### Density of states near the Fermi level and work function of films with (010) faces

LDA calculations performed in CP2K 2026.2 provide the density of states near the Fermi level and work function of the 9 films with (010) faces collected here. Prior to these calculations, all structures were relaxed with PBE.

\begin{tabular}{lrrrr}
\hline
crystal & crystal structure & film & DOS within 0.2 eV of the Fermi level (states/eV per atom) & work function (eV) \\
\hline
TiMo2(010) & Fmmm & 9.1 Å & 1.11 & 4.944 \\
CoNiGe2(010) & Pmn2\_1 & 5.3 Å & 1.08 & 4.668 \\
Ni3Te2(010) & P2\_1/m & 5.7 Å & 0.97 & 4.724 \\
Zr3TiN2(010) & Amm2 & 3.8 Å & 0.89 & 3.817 \\
CoNiSi2(010) & Pmc2\_1 & 5.8 Å & 0.78 & 4.331 \\
AgMo4(010) & Fmmm & 4.4 Å & 0.77 & 4.904 \\
Ca2AgSi(010) & Amm2 & 5.9 Å & 0.68 & 3.078 \\
ZrTi2N3(010) & Immm & 6.6 Å & 0.37 & 3.156 \\
CuAsS(010) & Pnma & 3.8 Å & 0.18 & 5.094 \\
\hline
\end{tabular}

The highest density of states near the Fermi level in the table belongs to TiMo2(010) (1.11 states/eV per atom), the lowest density of states near the Fermi level to CuAsS(010) (0.18 states/eV per atom). No clear relation between work function and density of states near the Fermi level is apparent in this table. Among the entries, 3 crystals contain nickel. Their mean density of states near the Fermi level is 0.94 states/eV per atom, against 0.67 states/eV per atom for the rest of the table.